For 8 crystals that contain sodium, the effective electron mass and band gap were calculated with LDA in FLEUR, and the results are collected in the table. The geometries come from an earlier relaxation with PBEsol. Measured band gaps are usually larger than those obtained with LDA.

```
crystal    structure  electron mass (mₑ)  band gap (eV)
Na2O           Pn-3m               0.227           0.63
NaAlTe2       I4/mcm               0.275           1.16
NaScTe2       I4/mcm               0.608           0.62
NaLaSO        P4/nmm               0.463           3.07
KNaMg2As2       P4mm               0.113           0.86
Na2NbBiO6         R3               0.505           1.17
BaNa2S2        P-3m1               0.279           2.82
NaNbSe2     P6_3/mmc               0.490           0.43
```

- Among these crystals, the band gap is largest for NaLaSO and smallest for NaNbSe2, at 3.07 eV and 0.43 eV respectively.
- In this table, the band gap and the effective electron mass show no clear relation to each other.
- For Na2O the band gap is 0.63 eV and for NaScTe2 it is 0.62 eV, almost the same. Their effective electron mass, at 0.227 mₑ and 0.608 mₑ, is clearly different.